Calculated band gap and effective electron mass of crystals that contain hafnium

The table lists the band gap and effective electron mass of 7 crystals that contain hafnium, which we calculate with optB88-vdW in CP2K 2026.2. The calculations start from structures relaxed with r2SCAN.

```
crystal     structure  band gap (eV)  electron mass (mₑ)
HfSiO4           Fmmm            4.1               0.745
Sr3ZrHf2O9     P4/mmm            3.5               0.514
HfSnO4        P-42_1m            2.8               0.412
MgHfIn2O6       P-3m1            1.6               0.311
HfSn3O8          Cmmm            2.0               0.273
HfSn3O8         I-42m            2.0               0.233
HfSnS4           Imma            0.4               0.187
```

With 0.745 mₑ, HfSiO4 tops the table in effective electron mass, and HfSnS4 comes last with 0.187 mₑ. Crystals with a larger effective electron mass tend to have a larger band gap as well, although the trend is not strict. Compared with HfSn3O8 (I-42m), MgHfIn2O6 has a larger effective electron mass (0.311 mₑ against 0.233 mₑ) but a smaller band gap (1.6 eV against 2.0 eV), contrary to the trend. The 4 crystals that contain tin have a mean effective electron mass of 0.276 mₑ, and the others one of 0.523 mₑ.